## Computed band gaps across crystals of space group Fm-3m

For 14 crystals of space group Fm-3m, the table gives band gaps. The values come from PBE calculations that I run in FLEUR. The structures come from an earlier relaxation with r2SCAN, not with the method used here. The mean atomic mass is taken from the formula, not from the calculations.

```
crystal     band gap (eV)  mean atomic mass (u)
K2SiF6                7.7                  24.5
Li3Sb                 0.7                  35.6
Sr2CaMoO6             2.1                  40.7
Mg2ZrHfO6             0.8                  41.4
SrCaSn2O6             1.6                  46.1
Na3Sb                 0.5                  47.7
KZr2BiO6              0.9                  52.7
K2PtCl6               1.7                  54.0
Cs2InAgF6             2.1                  60.2
Ba2TiPbO6             1.5                  62.6
K2SeBr6               1.6                  70.7
Cs2AgBiCl6            1.8                  79.5
Cs2AgBiBr6            1.3                 106.2
LiPt7                 0.0                 171.6
```

In this table, the mean atomic mass does not follow the band gap in any clear way.